The table below gives the change in volume per atom and distance to the site's neighbours of 10 cadmium-doped crystals, calculated with PET-OMAD-S in UPET.

```
crystal        crystal structure                                                                defect  change in volume (%)  mean distance to neighbours (Å)
GaInBi2                     R-3m                                            Cd-doped, cell of 28 atoms                -0.463                           3.0712
Mg3Au                   P6_3/mmc  Cd-doped, −0.8% biaxial strain in the (0001) plane, cell of 32 atoms                -0.101                           2.9509
Au5Sb                        R32                                            Cd-doped, cell of 24 atoms                -1.215                           2.9074
MgAl2Cu                     Cmcm                                            Cd-doped, cell of 32 atoms                 1.019                           2.8835
ZnCu2GeTe4                   I-4                                            Cd-doped, cell of 32 atoms                 1.314                           2.7667
AlAs                   rock salt                                            Cd-doped, cell of 32 atoms                 1.414                           2.7347
Ti2Al2NiCu2Ir              P-4m2                                            Cd-doped, cell of 32 atoms                 2.087                           2.6620
GaP                          R3m   Cd-doped, +1.6% biaxial strain in the (111) plane, cell of 32 atoms                 0.603                           2.5199
ScZr2InN4                    R3m                                            Cd-doped, cell of 32 atoms                 0.350                           2.3830
LiAlO2                    Pna2_1                                            Cd-doped, cell of 32 atoms                 4.441                           2.2134
```

The distance to the site's neighbours ranges from 2.2134 Å for Cd-doped LiAlO2 up to 3.0712 Å for Cd-doped GaInBi2. Taken as a whole, the table suggests that a smaller change in volume per atom usually accompanies a larger distance to the site's neighbours. One departure from the trend involves Cd-doped ZnCu2GeTe4 and Cd-doped ScZr2InN4. The distance to the site's neighbours is 2.7667 Å for Cd-doped ZnCu2GeTe4 and 2.3830 Å for Cd-doped ScZr2InN4, whereas the change in volume per atom is 1.314 % and 0.350 % respectively, so the change in volume per atom of Cd-doped ZnCu2GeTe4 is larger despite its larger distance to the site's neighbours.